**Project table of crystals of space group Pm that contain nitrogen with formation energy and mean nearest-neighbour distance**

For this entry we calculated the formation energy and mean nearest-neighbour distance of 19 crystals of space group Pm that contain nitrogen, using r2SCAN as implemented in VASP. The mean atomic mass is not a calculated result. It follows directly from the formula.

| crystal | mean atomic mass (u) | formation energy (eV/atom) | mean nearest-neighbour distance (Å) |
|---|---|---|---|
| La2Y2N3F3 | 55.5 | -2.816 | 2.3479 |
| Zr7HfC2N6 | 57.8 | -1.792 | 2.2809 |
| ZrHfN | 94.6 | -1.418 | 2.2367 |
| Al5Ga3N8 | 28.5 | -1.307 | 1.8971 |
| ZrZnAl2N4 | 33.3 | -1.302 | 1.9219 |
| HfTaN | 124.5 | -1.238 | 2.1821 |
| TaNb3PN3 | 66.6 | -1.081 | 2.2779 |
| TiNb2CN2 | 45.6 | -1.053 | 2.0907 |
| Al3Ga3In2N8 | 39.5 | -0.837 | 1.9311 |
| Al3InSbN3 | 44.9 | -0.640 | 1.9789 |
| Sc3GaIn2As2N8 | 43.5 | -0.549 | 1.9955 |
| TaW5N6 | 98.7 | -0.361 | 2.1807 |
| Al2In3AsPN3 | 54.6 | -0.343 | 2.1263 |
| AlIn7AsN7 | 62.7 | -0.171 | 2.1238 |
| ZnSnN2 | 53.0 | -0.065 | 2.0392 |
| AlIn7Sb2N6 | 72.4 | -0.040 | 2.1750 |
| AlIn5Sb4N2 | 93.0 | -0.003 | 2.3921 |
| SiSn5N8 | 52.4 | 0.001 | 1.9486 |
| Ge3Sn3N8 | 49.0 | 0.082 | 1.9083 |

Where the mean nearest-neighbour distance is larger, the mean atomic mass is usually higher too. Take La2Y2N3F3 (mean nearest-neighbour distance 2.3479 Å, mean atomic mass 55.5 u) and TaW5N6 (mean nearest-neighbour distance 2.1807 Å, mean atomic mass 98.7 u). The first has the larger mean nearest-neighbour distance, but its mean atomic mass is lower, which goes against the trend. Zr7HfC2N6 and HfTaN are another exception: Zr7HfC2N6 has the larger mean nearest-neighbour distance (2.2809 Å against 2.1821 Å), yet its mean atomic mass is lower (57.8 u against 124.5 u). Although HfTaN and AlIn7Sb2N6 are close in mean nearest-neighbour distance (2.1821 Å and 2.1750 Å), they are well apart in mean atomic mass (124.5 u and 72.4 u).